Maximum atomic spin moment and formation energy of crystals that contain sodium

The maximum atomic spin moment and formation energy of 15 crystals that contain sodium were calculated with PBE+U in VASP 6.6.1 and are listed below. Mean atomic mass: taken from the formula, not from the calculations.

| crystal | max. spin moment of an atom (μB) | mean atomic mass (u) | formation energy (eV/atom) |
|---|---|---|---|
| NaMnBe3F9 (P-6c2) | 4.70 | 19.71 | −3.37 |
| BaNaV2F11 (I4/m) | 1.03 | 31.41 | −3.19 |
| Rb2NaMnF6 (I4/mmm) | 3.81 | 36.29 | −3.00 |
| NaYVO4 (Pbcm) | 0.99 | 32.40 | −2.96 |
| Rb2NaCoF6 (I4/mmm) | 3.27 | 36.68 | −2.79 |
| Na3V3CrO8 (C2/m) | 2.91 | 26.79 | −2.35 |
| Na4Cr6TlO12 (P-1) | 2.97 | 34.80 | −2.13 |
| NaLiCrO3 (P1) | 2.14 | 21.65 | −2.12 |
| Na2FeGe2O6 (Fdd2) | 3.71 | 31.19 | −2.04 |
| Na5Cr5Fe2O12 (C2) | 3.72 | 28.28 | −2.01 |
| NaNi4F13 (I-4) | 2.25 | 28.04 | −1.86 |
| NaLiFe2O4 (Imma) | 4.28 | 25.70 | −1.85 |
| NaMn3O6F (R-3) | 3.33 | 27.53 | −1.83 |
| Na5Cr2Ni4O12 (P-1) | 2.26 | 28.07 | −1.61 |
| Na5Mn2Ni5O12 (C2) | 3.26 | 29.59 | −1.55 |

Maximum atomic spin moment and mean atomic mass appear unrelated in these data. Mean maximum atomic spin moment: 1.64 μB for the 3 crystals that contain vanadium, 3.31 μB for the rest. Range of the maximum atomic spin moment: from 0.99 μB for NaYVO4 to 4.70 μB for NaMnBe3F9.